Density, mean nearest-neighbour distance and maximum zone-centre phonon frequency without LO shift, calculated for crystals of space group I4/mmm

Calculated values of density, mean nearest-neighbour distance and maximum zone-centre phonon frequency without LO shift are given for 20 crystals of space group I4/mmm. The calculations used MACE-MPA-0 in MACE. Mean atomic masses are given for reference and follow from the formulae.

\begin{tabular}{lrrrr}
\hline
crystal & density (g/cm³) & mean nearest-neighbour distance (Å) & max. phonon at Γ, no LO shift (cm⁻¹) & mean atomic mass (u) \\
\hline
Ga2BC2 & 5.150 & 1.7181 & 1403 & 35 \\
YAgPt2O4 & 9.997 & 2.0519 & 632 & 81 \\
Y2GeO4 & 5.575 & 2.0659 & 399 & 45 \\
Ta2AlRuPb4O12 & 9.633 & 2.1096 & 827 & 76 \\
K2SrSb2O7 & 4.802 & 2.1818 & 694 & 43 \\
Ga2InC2 & 6.727 & 2.2257 & 397 & 56 \\
Hf3C2N & 13.051 & 2.2809 & 606 & 96 \\
Co3Ni2Si10 & 4.859 & 2.3219 & 364 & 38 \\
HfV2Co2 & 9.211 & 2.4360 & 253 & 80 \\
MnFe2 & 8.423 & 2.4592 & 180 & 56 \\
Nb2Se5 & 3.396 & 2.4688 & 262 & 83 \\
HfAl8Co4 & 5.852 & 2.5227 & 412 & 48 \\
TaCo2W2 & 15.544 & 2.5715 & 173 & 133 \\
Cu3Pd & 9.540 & 2.6332 & 225 & 74 \\
PtRu2 & 15.088 & 2.6490 & 215 & 132 \\
NiAgSn & 8.836 & 2.6921 & 174 & 95 \\
SrLi2Ta2Te7 & 6.632 & 2.8392 & 280 & 113 \\
Nb8Sn & 8.526 & 2.8463 & 207 & 96 \\
Ba2HfTe4 & 5.923 & 3.0112 & 173 & 138 \\
BaMg4 & 2.430 & 3.1883 & 214 & 47 \\
\hline
\end{tabular}

Crystals that contain carbon (3 in the table) average 802 cm⁻¹ in maximum zone-centre phonon frequency without LO shift, and the rest 334 cm⁻¹. On the whole, the maximum zone-centre phonon frequency without LO shift falls as the mean nearest-neighbour distance rises. SrLi2Ta2Te7 and MnFe2 run against this: SrLi2Ta2Te7 has the larger mean nearest-neighbour distance (2.8392 Å against 2.4592 Å), yet its maximum zone-centre phonon frequency without LO shift is higher, 280 cm⁻¹ against 180 cm⁻¹.

These results say nothing about whether every crystal listed can be made, and some of them exist only on paper.